Here the calculated Young's modulus, elastic constant C44, static permittivity and elastic constant C11 are shown for 6 crystals that contain mercury. The values come from PBEsol calculations carried out in Quantum ESPRESSO.

| crystal | structure | Young's modulus (GPa) | C44 (GPa) | static relative permittivity | C11 (GPa) |
|---|---|---|---|---|---|
| Cd2HgF6 | P-3m1 | 71.10 | 36.62 | 9 | 138.7 |
| HgAl2Se4 | I-4 | 51.20 | 29.57 | 11 | 53.2 |
| SrHgO2 | R-3m | 42.14 | 5.18 | 7 | 77.9 |
| Mg3HgSe4 | P-43m | 39.69 | 21.38 | 10 | 59.2 |
| BaHgO2 | R-3m | 33.06 | 5.27 | 8 | 64.1 |
| Cs2HgS | Heusler | 22.13 | 12.16 | 25 | 25.0 |

At 25, the static permittivity of Cs2HgS is the highest in this set, while SrHgO2 has the lowest static permittivity, 7. Across most of the table, the crystals with a higher elastic constant C11 are the ones with a lower static permittivity. SrHgO2 and Cd2HgF6 are one counterexample. The elastic constant C11 of Cd2HgF6 (138.7 GPa) is higher than that of SrHgO2 (77.9 GPa), but the static permittivity of Cd2HgF6 (9) is higher than that of SrHgO2 (7).